## Point defects in crystals that contain platinum: calculated distance to the site's neighbours, density of states near the Fermi level and change in volume per atom

Calculations were carried out with the unnamed plane-wave code at the PBE level for 10 point defects in crystals that contain platinum. The distance to the site's neighbours, density of states near the Fermi level and change in volume per atom obtained are listed below.

| crystal | crystal structure | defect | mean distance to neighbours (Å) | DOS within 0.4 eV of the Fermi level (states/eV per atom) | change in volume (%) |
|---|---|---|---|---|---|
| GaHg2PtPb2 | R-3m | Ag-doped, cell of 24 atoms | 3.0210 | 0.38 | 1.50 |
| Al2CoPt | P4/mmm | Zn-doped, cell of 32 atoms | 2.7936 | 0.38 | -0.14 |
| Cu3PtSn4 | P2/m | 16.7% Zn | 2.7635 | 0.39 | 1.87 |
| ZrPt3Si4 | Pm | As-doped, cell of 32 atoms | 2.7801 | 0.49 | 0.93 |
| Y2ZnPt | P4/mmm | 25% Ga | 3.2853 | 0.60 | -0.19 |
| Pt3W | I4/mmm | 11.1% Re | 2.7997 | 0.70 | -0.17 |
| Fe2Co2Ni3Pt | P4mm | Zn-doped, cell of 32 atoms | 2.5925 | 0.85 | 0.72 |
| MnFe2Ni7Pt2 | Pmm2 | 25% Cu | 2.5362 | 0.89 | -0.14 |
| MnFe2Pt | Pmm2 | 25% Pb | 2.7178 | 1.03 | 3.56 |
| Co3Ni2Pt3 | R3m | 16.7% Cu | 2.6345 | 1.21 | -1.85 |

The distance to the site's neighbours ranges from 2.5362 Å for MnFe2Ni7Pt2 with 25% Cu to 3.2853 Å for Y2ZnPt with 25% Ga. A higher density of states near the Fermi level is, in most cases, accompanied by a smaller distance to the site's neighbours. Y2ZnPt with 25% Ga goes against this: its density of states near the Fermi level is higher than that of Zn-doped Al2CoPt (0.60 states/eV per atom against 0.38 states/eV per atom), yet its distance to the site's neighbours is larger (3.2853 Å against 2.7936 Å).